# Computed values for films with (110) faces: density of states near the Fermi level and work function

Calculations with LDA in SIESTA 5.4.2 gave the density of states near the Fermi level and work function of 9 films with (110) faces. The table below shows the results. The calculations used structures relaxed beforehand with PBE.

| crystal | crystal structure | film | DOS within 0.2 eV of the Fermi level (states/eV per atom) | work function (eV) |
|---|---|---|---|---|
| NaIn(110) | CsCl type | 8.0 Å | 0.66 | 3.01 |
| AlRh(110) | CsCl type | 10.6 Å | 0.37 | 4.91 |
| ScZnAlPd(110) | F-43m | 4.5 Å | 0.66 | 3.66 |
| Zn2AuPd(110) | Heusler | 6.6 Å | 0.36 | 4.73 |
| Zr2HfN3(110) | I4/mmm | 9.2 Å | 0.37 | 2.36 |
| ZrTaC2(110) | P4/mmm | 4.6 Å | 0.31 | 3.33 |
| Cd2Ni3Sn2(110) | C2/m | 11.6 Å | 0.66 | 4.41 |
| AlNi(110) | CsCl type | 12.3 Å | 0.49 | 4.84 |
| HfTi3(110) | P4/mmm | 6.4 Å | 2.11 | 3.47 |

AlRh(110) has the largest work function in the table (4.91 eV). The smallest belongs to Zr2HfN3(110) (2.36 eV). In this table, the density of states near the Fermi level and the work function show no clear relation.